# Crystals that contain neodymium: degree of spin polarisation near the Fermi level, volume per atom and maximum atomic spin moment

Using VASP 6.6.1 with r2SCAN, we calculated the degree of spin polarisation near the Fermi level, volume per atom and maximum atomic spin moment of 10 crystals that contain neodymium. The results are tabulated here.

```
crystal          structure  degree of spin polarisation (%)  volume per atom (Å³)  max. spin moment of an atom (μB)
Nd2NiO4             I4/mmm                             76.2                  12.9                               2.6
Nd2CuO4             I4/mmm                             93.5                  13.2                               2.6
Nd2O3                P-3m1                            100.0                  15.1                               2.7
NdGaO3    cubic perovskite                             99.9                  11.3                               2.7
NdZn2Si2            I4/mmm                             54.7                  18.0                               3.0
NdS              rock salt                             78.4                  24.1                               3.0
NdSe             rock salt                             83.2                  27.2                               3.0
NdTe             rock salt                             86.3                  33.3                               3.1
LiNdHg2            Heusler                             54.6                  24.6                               3.2
NaNdMgHg             F-43m                             49.3                  27.7                               3.3
```

We find the smallest volume per atom for NdGaO3, 11.3 Å³, and the largest for NdTe, 33.3 Å³. A larger volume per atom mostly goes with a larger maximum atomic spin moment, though not in every case. An exception is Nd2CuO4, whose volume per atom of 13.2 Å³ exceeds that of NdGaO3 (11.3 Å³), yet whose maximum atomic spin moment (2.6 μB) is smaller than that of NdGaO3 (2.7 μB). The 4 crystals that contain oxygen have a mean volume per atom of 13.1 Å³, the others 25.8 Å³. Volume per atom increases monotonically along NdS 24.1 Å³, NdSe 27.2 Å³, NdTe 33.3 Å³, where a single element moves down its group.